Change in volume per atom, substitution energy and distance to the site's neighbours of palladium-doped crystals

Calculated quantities: change in volume per atom, substitution energy and distance to the site's neighbours. Set: 13 palladium-doped crystals. Method: r2SCAN. Program: unnamed code.

| crystal | crystal structure | defect | change in volume (%) | substitution energy (eV) | mean distance to neighbours (Å) |
|---|---|---|---|---|---|
| Al4CoAg | R-3m | Pd-doped, cell of 24 atoms | 1.8 | -1.2 | 2.556 |
| SiO2 | P3_221 | Pd-doped, cell of 54 atoms | 1.5 | 11.8 | 1.906 |
| CoMo3B3 | Cmcm | Pd-doped, cell of 42 atoms | 1.4 | 1.2 | 2.157 |
| AlCu3Ag3Sn | Pm | Pd-doped, cell of 32 atoms | 0.7 | -1.0 | 2.835 |
| AlNi | R-3m | Pd-doped, +1.6% biaxial strain in the (0001) plane, cell of 32 atoms | 0.6 | -0.7 | 2.687 |
| ZrO2 | P4_2/nmc | Pd-doped, cell of 48 atoms | 0.5 | 10.9 | 2.015 |
| RuB2 | Pmmn | Pd-doped, cell of 48 atoms | 0.5 | 2.5 | 2.235 |
| LaInCu2 | Heusler | Pd-doped, cell of 32 atoms | 0.5 | -0.8 | 2.992 |
| Ag3Pt | Cu3Au type | Pd-doped, cell of 32 atoms | 0.0 | -0.3 | 2.864 |
| VPt3 | I4/mmm | Pd-doped, cell of 32 atoms | -0.1 | 0.1 | 2.750 |
| ZrAg | P4/nmm | Pd-doped, cell of 32 atoms | -0.5 | -1.1 | 3.107 |
| AgAu3 | Cu3Au type | Pd-doped, cell of 32 atoms | -0.5 | -0.1 | 2.892 |
| InAs | zinc blende | Pd-doped, cell of 32 atoms | -1.3 | 1.9 | 2.462 |

Distance to the site's neighbours and substitution energy tend to move in opposite directions in this table. Compare Pd-doped AgAu3 (distance to the site's neighbours 2.892 Å, substitution energy -0.1 eV) with Pd-doped Al4CoAg (distance to the site's neighbours 2.556 Å, substitution energy -1.2 eV). Here the crystal with the larger distance to the site's neighbours has the higher substitution energy. Mean distance to the site's neighbours: 2.851 Å for the 5 crystals that contain silver, 2.401 Å for the remaining crystals. The largest value of distance to the site's neighbours is found for Pd-doped ZrAg, the smallest for Pd-doped SiO2. The two values are 3.107 Å and 1.906 Å.